### Calculated surface energy and mean nearest-neighbour distance of films that contain tellurium

What follows is a table of 15 films that contain tellurium together with their surface energy and mean nearest-neighbour distance, each value calculated with PET-OMat-S in UPET.

\begin{tabular}{lrrrr}
\hline
crystal & crystal structure & film & surface energy (J/m²) & mean nearest-neighbour distance (Å) \\
\hline
NiTe2(10-10) & CdI2 type & 16.6 Å & 0.43 & 2.55 \\
CdTe(110) & zinc blende & 11.4 Å & 0.20 & 2.83 \\
SnPb2Te2Se(100) & Imm2 & 6.7 Å & 0.42 & 3.03 \\
PbTe(11-20) & NiAs type & 9.0 Å & 0.21 & 3.10 \\
CuBiTeO(100) & P4/nmm & 4.1 Å & 0.25 & 2.29 \\
Ge2Sn2Te3Se(010) & Cm & 8.6 Å & 0.18 & 2.78 \\
ZnBeTeS(010) & Cm & 3.9 Å & 0.16 & 2.19 \\
MnCrTe2(11-20) & P-3m1 & 8.4 Å & 0.44 & 2.75 \\
CdPb4Te4S(11-20) & R3m & 4.4 Å & 0.11 & 2.90 \\
MnNiTeSe(11-20) & P3m1 & 3.9 Å & 0.14 & 2.46 \\
LaTe(001) & rock salt & 16.2 Å & 0.33 & 3.19 \\
MgZnTe2(110) & Pmc2\_1 & 7.8 Å & 0.23 & 2.65 \\
Sc2GeTe2Se2(010) & Imm2 & 8.5 Å & 0.22 & 2.68 \\
ZnCdTe2(11-20) & R3m & 4.5 Å & 0.15 & 2.66 \\
Al2GaInTe3Se(010) & Immm & 11.7 Å & 0.12 & 2.80 \\
\hline
\end{tabular}

- Looking at the surface energy column, MnCrTe2(11-20) stands at the top with 0.44 J/m², whereas CdPb4Te4S(11-20), at 0.11 J/m², has the lowest surface energy of the table.
- The values for mean nearest-neighbour distance and surface energy appear unrelated in this table.
- A mean surface energy of 0.15 J/m² is found for the 3 crystals that contain cadmium, and one of 0.26 J/m² for the remaining crystals.
- A similar mean nearest-neighbour distance, 2.78 Å for Ge2Sn2Te3Se(010) and 2.75 Å for MnCrTe2(11-20), does not lead to a similar surface energy here: the values are 0.18 J/m² and 0.44 J/m².